The calculations used SevenNet-0 in SevenNet and cover 11 crystals that contain zinc. For each, the table gives the volume per atom and density.

| crystal | structure | volume per atom (Å³) | density (g/cm³) |
|---|---|---|---|
| NaZnAs | P4/nmm | 20.675 | 4.372 |
| ZnSnP2 | I-42d | 23.295 | 4.385 |
| ZnF2 | P4_2/mnm | 12.230 | 4.678 |
| Mg2Zn3CdO6 | P31m | 13.019 | 4.816 |
| Zn5GeO6 | P3m1 | 12.989 | 5.279 |
| ZnCdCu2F8 | Cccm | 11.960 | 5.286 |
| ZnCd2Te3 | Cmc2_1 | 33.997 | 5.479 |
| Zn4CdO5 | Cm | 13.222 | 5.701 |
| YZn2 | P6_3/mmc | 19.420 | 6.261 |
| La2Zn17 | R-3m | 16.980 | 7.151 |
| ZnCdO2 | P4/mmm | 12.108 | 7.193 |

The highest density in the table belongs to ZnCdO2, at 7.193 g/cm³, and the lowest density to NaZnAs, at 4.372 g/cm³. No consistent trend connects the volume per atom with the density in this table. Density follows directly from two quantities, the mean atomic mass and the volume per atom. Their ratio, with mass in u and volume in Å³, is multiplied by 1.6605 to give g/cm³. ZnCdCu2F8 and ZnCdO2 match closely in volume per atom (11.960 Å³, 12.108 Å³) but not in density (5.286 g/cm³, 7.193 g/cm³).